Table of longitudinal speed of sound, volume per atom and formation energy for crystals that contain indium

This table reports calculated longitudinal speed of sound, volume per atom and formation energy for 19 crystals that contain indium. The calculations were made with SevenNet-0 in SevenNet.

| crystal | longitudinal speed of sound (km/s) | volume per atom (Å³) | formation energy (eV/atom) |
|---|---|---|---|
| InNiCuAg (Pmmm) | 4.0 | 15.27 | 0.018 |
| ScAl2InN4 (P-42m) | 7.7 | 12.86 | -1.057 |
| Y2AlInO6 (R3) | 6.2 | 12.48 | -2.890 |
| AlInS3 (R-3) | 4.9 | 20.09 | -0.757 |
| ScInO3 (R32) | 6.6 | 12.67 | -2.561 |
| ScInCu2O4 (P312) | 5.7 | 13.68 | -1.788 |
| AlInO3 (R-3c) | 6.4 | 10.33 | -2.215 |
| In2NiAuPd2 (P3m1) | 3.5 | 16.75 | -0.343 |
| GaInAg2Se4 (P222_1) | 3.3 | 27.43 | -0.444 |
| AlInCu2O4 (C2/m) | 6.0 | 12.27 | -1.589 |
| In4C3 (R-3m) | 5.3 | 16.66 | 0.907 |
| In6SbAs4P (Cm) | 3.4 | 30.07 | -0.199 |
| AlIn3O6 (R-3) | 6.2 | 12.11 | -1.895 |
| Ga2InP3 (I-4m2) | 5.0 | 22.51 | -0.340 |
| AlGaInSb3 (Cm) | 3.5 | 32.21 | -0.146 |
| Al2In3BP6 (Cm) | 5.3 | 21.49 | -0.226 |
| AlIn5Sb6 (Cm) | 3.3 | 35.44 | -0.124 |
| InNi2AuBi (P3m1) | 3.2 | 18.86 | -0.044 |
| ScNbInC (P6_3mc) | 5.2 | 17.01 | -0.602 |

The longitudinal speed of sound ranges from 3.2 km/s for InNi2AuBi to 7.7 km/s for ScAl2InN4. As a tendency, the volume per atom and the longitudinal speed of sound run in opposite directions: the crystals whose volume per atom is larger mostly have a longitudinal speed of sound that is lower. Compared with InNi2AuBi, AlGaInSb3 has a larger volume per atom, 32.21 Å³ against 18.86 Å³. Its longitudinal speed of sound, however, is higher: 3.5 km/s for AlGaInSb3 and 3.2 km/s for InNi2AuBi. The 3 crystals that contain antimony have a mean longitudinal speed of sound of 3.4 km/s, and the others one of 5.3 km/s.